**Indium vacancies: defect formation energy and maximum shift of a host atom**

Defect formation energy and maximum shift of a host atom were calculated for 12 indium vacancies with PET-OMat-S+D3(BJ) in UPET and are collected below.

| crystal | crystal structure | defect | defect formation energy (eV) | max. shift of a host atom (Å) |
|---|---|---|---|---|
| In2HgTe4 | I-4 | In vacancy (site 1 of 2), cell of 34 atoms | 2.42 | 1.066 |
| InS | P-6m2 | In vacancy (site 1 of 2), +3% biaxial strain in the (0001) plane, cell of 31 atoms | 3.02 | 0.890 |
| AlGaIn2N4 | Pc | In vacancy (site 2 of 2), cell of 31 atoms | 5.21 | 0.768 |
| InCuGeSe4 | I-4 | In vacancy, cell of 34 atoms | 2.94 | 0.524 |
| In5As2P2N | R3m | In vacancy (site 5 of 5), cell of 29 atoms | 3.40 | 0.520 |
| AlIn4As4P | R3m | In vacancy (site 3 of 4), cell of 29 atoms | 3.68 | 0.505 |
| ScAl2InO6 | R3 | In vacancy, cell of 39 atoms | 7.29 | 0.465 |
| GaInAsP | P3m1 | In vacancy, cell of 35 atoms | 3.61 | 0.374 |
| GaInAg2S4 | I-4 | In vacancy, cell of 31 atoms | 4.09 | 0.238 |
| GaInN2 | P3m1 | In vacancy, −1% biaxial strain in the (0001) plane, cell of 35 atoms | 6.20 | 0.228 |
| AlIn5N6 | P3m1 | In vacancy (site 1 of 5), cell of 35 atoms | 6.31 | 0.214 |
| GaIn3N4 | P3m1 | In vacancy (site 1 of 3), cell of 31 atoms | 6.25 | 0.191 |

Crystals with a larger maximum shift of a host atom mostly have a lower defect formation energy. Exception: the In vacancy in AlGaIn2N4 has the larger maximum shift of a host atom (0.768 Å vs 0.374 Å for the In vacancy in GaInAsP), but its defect formation energy is higher (5.21 eV vs 3.61 eV). Of all entries, the In vacancy in In2HgTe4 has the largest maximum shift of a host atom and the In vacancy in GaIn3N4 the smallest (1.066 Å and 0.191 Å). Energies are for neutral defects, with atoms taken from or returned to the pure elements.